Calculated density of states near the Fermi level, mean nearest-neighbour distance and work function of single layers

We calculated the density of states near the Fermi level, mean nearest-neighbour distance and work function of 8 single layers with LDA, using VASP, and list them in the following table.

```
crystal     DOS within 0.2 eV of the Fermi level (states/eV per atom)  mean nearest-neighbour distance (Å)  work function (eV)
HfTe2                                                            0.32                                 2.84                 5.0
ZrTe2                                                            0.35                                 2.86                 5.1
Zr2PtSnTe8                                                       0.40                                 2.76                 5.0
TiReSe4                                                          0.45                                 2.49                 5.5
La2TeI2                                                          0.48                                 3.16                 4.0
TiTe2                                                            0.50                                 2.72                 5.0
Bi3N4                                                            0.60                                 2.29                 6.4
CuI2                                                             1.13                                 2.69                 5.7
```

- The work function is largest for Bi3N4, at 6.4 eV, and smallest for La2TeI2, at 4.0 eV.
- In most cases, the larger the mean nearest-neighbour distance, the smaller the work function.
- ZrTe2 runs against this trend: its mean nearest-neighbour distance is larger than that of Zr2PtSnTe8 (2.86 Å against 2.76 Å), yet its work function is larger (5.1 eV against 5.0 eV).
- Grouping the crystals by whether they contain tellurium gives a mean work function of 4.8 eV for the 5 that do and 5.9 eV for the others.